Table of crystals of space group Amm2 with mean nearest-neighbour distance and formation energy

The table lists mean nearest-neighbour distance and formation energy for 16 crystals of space group Amm2. We compute all values with PBE in Quantum ESPRESSO 7.5.

```
crystal,mean nearest-neighbour distance (Å),formation energy (eV/atom)
ZrTi7N4,2.08,-1.301
Sc2ZrRu3P3,2.54,-1.171
Ti3NiPd2Ge3,2.50,-0.669
TaNb2N3,2.21,-1.121
ScPb2BiO6,2.15,-1.562
GeSnO3,1.98,-1.165
BaSrZr2O6,2.22,-3.276
Sr2TiPbO6,2.07,-2.354
Nb2SiN,2.28,-0.465
ZrTiSi4,2.54,-0.606
BaSrCu2O4,2.07,-1.663
Zr3HfO8,2.08,-3.424
TiAl,2.74,-0.273
Mn2SeSO8,1.66,-1.176
K4Li2AsP,2.90,-0.431
ScInN2,2.26,-0.758
```

We see a general tendency for a larger mean nearest-neighbour distance to go with a higher formation energy. Not every pair follows the pattern. For BaSrZr2O6 and GeSnO3, the mean nearest-neighbour distances are 2.22 Å and 1.98 Å, so BaSrZr2O6 has the larger mean nearest-neighbour distance, yet the formation energies are -3.276 eV/atom and -1.165 eV/atom, and the formation energy of BaSrZr2O6 is the lower one. The comparison of Zr3HfO8 with Mn2SeSO8 yields a further exception. Here Zr3HfO8 shows the larger mean nearest-neighbour distance, 2.08 Å against 1.66 Å for Mn2SeSO8, and still its formation energy is lower, namely -3.424 eV/atom rather than -1.176 eV/atom. The mean nearest-neighbour distance spans from 1.66 Å for Mn2SeSO8 to 2.90 Å for K4Li2AsP. A close match in mean nearest-neighbour distance (2.07 Å for BaSrCu2O4, 2.08 Å for Zr3HfO8) goes with a clear difference in formation energy (-1.663 eV/atom against -3.424 eV/atom).